Calculated values of work function and density of states near the Fermi level for films with (001) faces

For 9 films with (001) faces, the table gives the work function and density of states near the Fermi level as we calculate them with PBEsol, using GPAW 26.7.0.

```
crystal        crystal structure                     film  work function (eV)  DOS within 0.2 eV of the Fermi level (states/eV per atom)
CaZnAg(001)                 C2/m                    5.3 Å               2.840                                                       0.53
Ti3O5(001)                  Cmcm                    9.9 Å               3.197                                                       0.48
TaGaAs(001)                   C2                    4.5 Å               3.970                                                       0.51
Al4InCo(001)                   –  13 Å, In at the surface               4.050                                                       0.56
Nb2W5(001)                  C2/m                    5.2 Å               4.110                                                       1.09
Al9Pt2(001)               P2_1/c                    8.8 Å               4.419                                                       0.35
FeCo3Si4(001)                  –   9 Å, Fe at the surface               4.524                                                       0.71
CoPd(001)                   C2/m                    8.7 Å               4.876                                                       1.29
CoIr2(001)                  C2/c                    6.5 Å               5.396                                                       1.27
```

The work function ranges from 2.840 eV for CaZnAg(001) to 5.396 eV for CoIr2(001). In most cases, a larger work function goes with a higher density of states near the Fermi level. The tendency does not hold for Al9Pt2(001) and CaZnAg(001). Although Al9Pt2(001) has the larger work function of the two, 4.419 eV against 2.840 eV, its density of states near the Fermi level of 0.35 states/eV per atom is lower than the 0.53 states/eV per atom of CaZnAg(001). With almost equal work function, 4.050 eV for Al4InCo(001) and 4.110 eV for Nb2W5(001), the two crystals still differ clearly in density of states near the Fermi level (0.56 states/eV per atom and 1.09 states/eV per atom).